The table below lists the work function and density of states near the Fermi level of 11 films that contain lanthanum, all calculated with r2SCAN in VASP 6.6.1. The structures used here come from an earlier relaxation with PBE.

```
crystal         crystal structure    film  work function (eV)  DOS within 0.2 eV of the Fermi level (states/eV per atom)
SrLaBi(100)                I4/mmm   4.9 Å                 2.8                                                      1.790
LaZn(110)               CsCl type   5.3 Å                 2.9                                                      1.306
LaY(10-10)              NiAs type   6.4 Å                 3.1                                                      1.549
LaSi(100)                    Cmcm  11.5 Å                 3.4                                                      0.779
LaNi2P2(100)               I4/mmm   6.0 Å                 3.9                                                      0.773
LaBi3(111)             Cu3Au type  11.6 Å                 3.9                                                      0.610
LaRh2As2(100)              P4/nmm   8.7 Å                 4.0                                                      0.440
LaRhGe3(100)                 I4mm   6.7 Å                 4.0                                                      0.326
LaNiIrAs2(100)             P4/nmm   6.5 Å                 4.0                                                      0.636
LaIr2Si2(100)              I4/mmm   8.3 Å                 4.1                                                      0.386
LaB12(001)                  Fm-3m   3.8 Å                 5.0                                                      0.173
```

On the whole, the density of states near the Fermi level and the work function move in opposite directions: a higher density of states near the Fermi level tends to come with a smaller work function. LaY(10-10) and LaZn(110) go the other way. Although the density of states near the Fermi level of LaY(10-10) (1.549 states/eV per atom) is higher than that of LaZn(110) (1.306 states/eV per atom), the work function of LaY(10-10) (3.1 eV) is larger than that of LaZn(110) (2.9 eV). The largest work function in the table belongs to LaB12(001) (5.0 eV), the smallest work function to SrLaBi(100) (2.8 eV).